### Crystals of space group Pmn2_1 that contain silicon and their calculated bulk modulus, shear modulus and mean nearest-neighbour distance

Listed below are the calculated bulk modulus, shear modulus and mean nearest-neighbour distance of 15 crystals of space group Pmn2_1 that contain silicon. The calculations were done with SevenNet-l3i5 in SevenNet 0.13.0. The mean atomic mass is given for reference. It depends only on the formula and was not computed.

```
crystal     bulk modulus (GPa)  shear modulus (GPa)  mean atomic mass (u)  mean nearest-neighbour distance (Å)
Li2ZnSiS4                43.08                 18.6                  29.4                               2.2337
TiCo2NiSi2              185.75                 58.2                  46.8                               2.3316
ZrTiSi2                 143.00                 76.4                  48.8                               2.5480
Cu2HgSiO4                97.09                 25.6                  52.5                               1.8194
Ni2SiGe                 157.96                 45.7                  54.5                               2.3284
NiPdSi2                 157.73                 36.0                  55.3                               2.3495
SiGe2                    73.74                 35.4                  57.8                               2.4294
Si2Ge3Sn                 65.74                 28.9                  65.5                               2.4455
Ti2NiPtSi2              174.99                 66.5                  67.6                               2.4528
HfNiSi2                 150.74                 33.2                  73.3                               2.4724
TiPtSi2                 151.73                 48.0                  74.8                               2.5308
NiRuSiSn                147.70                 38.1                  76.6                               2.4161
CoPtSi2                 165.84                 43.9                  77.5                               2.3340
Pd2SiGe                 136.56                 29.9                  78.4                               2.5080
Ir2SiGe                 171.61                 46.8                 121.3                               2.4740
```

The shear modulus ranges from 18.6 GPa for Li2ZnSiS4 to 76.4 GPa for ZrTiSi2. In most cases, a higher bulk modulus goes together with a higher shear modulus. CoPtSi2 is an exception to this trend: its bulk modulus is higher than that of ZrTiSi2 (165.84 GPa against 143.00 GPa), yet its shear modulus is lower (43.9 GPa against 76.4 GPa). The mean shear modulus is 62.3 GPa for the 4 crystals that contain titanium and 34.7 GPa for all other entries.